Values of minimum direct gap, electron affinity and ionisation energy for 16 films that contain lithium are given below. They were computed with VASP 6.6.1 using HSE06. Crystal structures were relaxed with PBEsol before these calculations.

| crystal | crystal structure | film | minimum direct gap (eV) | electron affinity (eV) | ionisation energy (eV) |
|---|---|---|---|---|---|
| LiAlH4(110) | P-43m | 14.2 Å | 5.15 | 2.99 | 7.6 |
| LiNbO3(11-20) | R3c | 5.1 Å | 5.00 | 2.39 | 7.4 |
| Li2AgCl3(010) | Immm | 10.5 Å | 4.64 | 2.20 | 6.8 |
| Li3ICl2(100) | I4/mmm | 3.9 Å | 4.41 | 1.70 | 6.1 |
| LiAg2Br3(010) | Cmmm | 8.4 Å | 4.20 | 3.49 | 5.8 |
| Li2O(311) | – | 14 Å, Li at the surface | 4.15 | 1.18 | 5.1 |
| Li2Se(111) | antifluorite | 10.3 Å | 4.02 | 1.19 | 5.2 |
| LiH(110) | rock salt | 18.3 Å | 3.95 | 1.07 | 5.0 |
| Li9CuO5(311) | – | 14 Å, Cu at the surface | 3.45 | 1.02 | 4.1 |
| LiTeH(110) | Pmc2_1 | 11.2 Å | 3.26 | 2.27 | 5.5 |
| Na3LiS4(11-20) | P-6m2 | 10.8 Å | 2.32 | 2.57 | 4.8 |
| LiBeAs(100) | P4/nmm | 11.2 Å | 2.30 | 2.68 | 4.5 |
| Li9AgO5(311) | – | 14 Å, Ag at the surface | 2.13 | 3.00 | 5.1 |
| Li2SnN2(11-20) | P-3m1 | 8.1 Å | 1.72 | 3.31 | 5.0 |
| LiScTe2(11-20) | R3m | 9.2 Å | 1.55 | 3.62 | 5.2 |
| BaLiBi(11-20) | P-6m2 | 12.1 Å | 0.44 | 2.72 | 3.2 |

Of all entries, LiAlH4(110) has the highest ionisation energy, at 7.6 eV, and BaLiBi(11-20) the lowest, at 3.2 eV. A higher ionisation energy mostly goes with a larger minimum direct gap. LiScTe2(11-20) departs from the tendency relative to Li9CuO5(311): ionisation energy 5.2 eV against 4.1 eV, minimum direct gap 1.55 eV against 3.45 eV. Its minimum direct gap is thus smaller although its ionisation energy is higher. Li2O(311) and Li2SnN2(11-20) have nearly the same ionisation energy (5.1 eV and 5.0 eV) but clearly different minimum direct gap (4.15 eV and 1.72 eV).